Crystals that contain hafnium: effective electron mass and band gap

Computed with r2SCAN (VASP): effective electron mass and band gap for 12 crystals that contain hafnium. Geometries come from an earlier relaxation with PBE. The mean atomic mass needs no calculation, just the formula.

```
crystal             mean atomic mass (u)  electron mass (mₑ)  band gap (eV)
ZrHfSiGeO8 (I-4m2)                    42               1.671           5.24
ZrHfO4 (P2_1)                         56               1.553           4.21
HfTiPb2O6 (R3m)                       74               1.415           2.98
HfTi2O6 (C222)                        41               1.323           4.11
MgSc6HfO12 (C2)                       33               0.779           4.35
Ba2ZrHfO6 (P4/mmm)                    64               0.523           3.81
Mg2HfTiO6 (Pmm2)                      37               0.503           3.29
Hf2GeSnO8 (Cmm2)                      56               0.422           2.85
Hf5SiN8 (R-3m)                        74               0.366           1.51
ZrHfGe2O8 (C2/m)                      45               0.359           1.93
MgHfO3 (I4/mcm)                       50               0.349           2.75
ZrHfGe2O8 (Pmmm)                      45               0.281           1.46
```

Where the band gap is larger, the effective electron mass is mostly larger as well. MgSc6HfO12 breaks the pattern relative to HfTiPb2O6, with a larger band gap (4.35 eV vs 2.98 eV) but a smaller effective electron mass (0.779 mₑ vs 1.415 mₑ). MgHfO3 and Hf5SiN8 also break the trend: MgHfO3 has the larger band gap (2.75 eV against 1.51 eV), yet its effective electron mass is smaller (0.349 mₑ against 0.366 mₑ). The band gap ranges from 1.46 eV for ZrHfGe2O8 (Pmmm) to 5.24 eV for ZrHfSiGeO8.